Values of shear modulus, volume per atom and lattice parameter c across crystals of space group C2/m that contain tellurium

What follows are 15 crystals of space group C2/m that contain tellurium with their shear modulus, volume per atom and lattice parameter c. Every value comes from our own PBEsol calculations in VASP.

| crystal | shear modulus (GPa) | volume per atom (Å³) | c (Å) |
|---|---|---|---|
| K2LaScTe4 | 17.35 | 34.51 | 7.7059 |
| K2LaLuTe4 | 17.23 | 35.42 | 7.7924 |
| TlBiTeSe | 21.29 | 31.02 | 7.4923 |
| K3LaY2Te6 | 17.11 | 35.45 | 8.5114 |
| Pb4TeSeS2 | 29.65 | 28.15 | 7.4452 |
| Ca2Mg4Te3S3 | 26.86 | 23.59 | 7.1899 |
| Pb4TeSe2S | 28.63 | 28.86 | 7.4969 |
| BiTeSe | 13.34 | 31.32 | 5.8369 |
| Sb4Te5Se | 23.50 | 30.62 | 7.3149 |
| K3La2YTe6 | 16.16 | 36.57 | 8.5096 |
| Sb4Te3Se3 | 20.98 | 28.91 | 7.1843 |
| K2LaAlTe4 | 15.73 | 33.92 | 7.7339 |
| Pb4Te2SeS | 28.60 | 30.05 | 7.6191 |
| YTlTeS | 24.54 | 28.45 | 7.1003 |
| KHgTe | 6.80 | 34.76 | 7.5514 |

No crystal in the table has a shear modulus above that of Pb4TeSeS2 (29.65 GPa) or below that of KHgTe (6.80 GPa). There is a rough trend in the table: a higher shear modulus mostly comes with a smaller volume per atom. For K2LaLuTe4 and BiTeSe the rule breaks down. The shear modulus is 17.23 GPa for K2LaLuTe4 and 13.34 GPa for BiTeSe, while the volume per atom is 35.42 Å³ for K2LaLuTe4 and 31.32 Å³ for BiTeSe, so the volume per atom of K2LaLuTe4 is larger. The 5 crystals that contain sulfur have a mean shear modulus of 27.66 GPa. The others average 16.95 GPa.